I ran PBE+D3(BJ) calculations in the unnamed code for 9 crystals of three elements, and the table below gives the band gap and volume per atom that came out of them. The mean atomic mass follows from the formula of each crystal and is not one of the calculated results.

```json
[
  {"crystal": "Sb2TeS2", "structure": "R-3m", "mean atomic mass (u)": 87.0, "band gap (eV)": 0.700, "volume per atom (Å³)": 26.18},
  {"crystal": "WSeS", "structure": "C2/m", "mean atomic mass (u)": 98.3, "band gap (eV)": 0.877, "volume per atom (Å³)": 18.72},
  {"crystal": "TiPtSe4", "structure": "P2/m", "mean atomic mass (u)": 93.1, "band gap (eV)": 0.000, "volume per atom (Å³)": 20.75},
  {"crystal": "VWS4", "structure": "P-6m2", "mean atomic mass (u)": 60.5, "band gap (eV)": 0.000, "volume per atom (Å³)": 16.95},
  {"crystal": "SiGe3C4", "structure": "P3m1", "mean atomic mass (u)": 36.8, "band gap (eV)": 1.263, "volume per atom (Å³)": 16.02},
  {"crystal": "HfSnS4", "structure": "P3m1", "mean atomic mass (u)": 70.9, "band gap (eV)": 1.053, "volume per atom (Å³)": 22.33},
  {"crystal": "ZrHf2Se6", "structure": "R-3", "mean atomic mass (u)": 102.4, "band gap (eV)": 0.174, "volume per atom (Å³)": 24.30},
  {"crystal": "Ti2SeS3", "structure": "P3m1", "mean atomic mass (u)": 45.1, "band gap (eV)": 0.000, "volume per atom (Å³)": 18.65},
  {"crystal": "NbSeS", "structure": "P3m1", "mean atomic mass (u)": 68.0, "band gap (eV)": 0.000, "volume per atom (Å³)": 19.96}
]
```

Between the band gap and the volume per atom I can see no clear relation in this table. Among the crystals that contain selenium, of which there are 5, the mean band gap comes to 0.210 eV. The other crystals have a mean of 0.754 eV.

The band gaps from PBE+D3(BJ) tend to be smaller than measured band gaps.